The table covers 10 films with (110) faces. Each row gives ionisation energy, surface energy and minimum direct gap as calculated with PBEsol, using CP2K.

```
crystal        crystal structure    film  ionisation energy (eV)  surface energy (J/m²)  minimum direct gap (eV)
Sc4AlN5(110)                C2/m   8.8 Å                   3.260                  2.953                    0.837
TiO2(110)               I4_1/amd   5.3 Å                   7.266                  1.081                    2.823
SiGeO4(110)               I4_1md   4.3 Å                   8.830                  1.059                    3.159
Y2ScInN4(110)               P4mm  11.9 Å                   3.588                  0.973                    0.907
Li3Sb(110)                 Fm-3m   6.9 Å                   4.403                  0.730                    0.655
InP(110)             zinc blende  16.9 Å                   5.297                  0.694                    0.917
Ta2O5(110)                  Cmmm   3.7 Å                   6.819                  0.677                    2.872
SrC2(110)                 I4/mmm  11.6 Å                   4.634                  0.399                    1.865
Na2PtH6(110)               Fm-3m   5.1 Å                   5.955                  0.330                    4.236
CsRbCl2(110)              P4/mmm  13.5 Å                   5.759                  0.096                    4.585
```

The minimum direct gap and the ionisation energy mostly go together. A larger minimum direct gap usually comes with a higher ionisation energy. Against this tendency, CsRbCl2(110) has a larger minimum direct gap than TiO2(110) (4.585 eV against 2.823 eV) and yet a lower ionisation energy (5.759 eV against 7.266 eV). The minimum direct gap ranges from 0.655 eV for Li3Sb(110) up to 4.585 eV for CsRbCl2(110).